## Volume per atom, density and formation energy computed for crystals of space group Cmcm

Listed below are 15 crystals of space group Cmcm with their volume per atom, density and formation energy, as calculated with PBE in VASP 6.6.1. The mean atomic mass was not a calculated result. It followed directly from the chemical formula.

```
crystal     mean atomic mass (u)  volume per atom (Å³)  density (g/cm³)  formation energy (eV/atom)
Y2HfO5                        55                15.673            5.778                      -3.599
SrPbO3                        69                15.067            7.556                      -1.717
CrBiO4                        54                13.209            6.809                      -1.354
Sc3AlInN5                     35                11.316            5.087                      -1.221
BaSn                         128                40.551            5.242                      -0.703
Cs2PdAs2                     104                35.592            4.872                      -0.530
ZrNi                          75                16.796            7.411                      -0.475
Li2NiAs2                      44                16.827            4.390                      -0.466
K2AuBi                       121                36.989            5.434                      -0.439
Na2PtAs2                      78                22.938            5.660                      -0.438
Ga2Tl2Te3S                   120                30.803            6.490                      -0.412
YTlGe                        122                24.593            8.236                      -0.391
CaAg                          74                27.409            4.482                      -0.339
LaMg2                         63                28.430            3.651                      -0.037
CoCu2Sn                       76                13.803            9.165                       0.068
```

A higher mean atomic mass mostly went together with a larger volume per atom. The tendency did not hold for CoCu2Sn and Li2NiAs2. With a higher mean atomic mass (76 u against 44 u), CoCu2Sn nevertheless had the smaller volume per atom of the two (13.803 Å³ against 16.827 Å³). Of the crystals listed, BaSn had the largest volume per atom, 40.551 Å³, and Sc3AlInN5 had the smallest volume per atom, 11.316 Å³. Slightly too low densities were expected, since PBE usually gives volumes slightly larger than measured ones.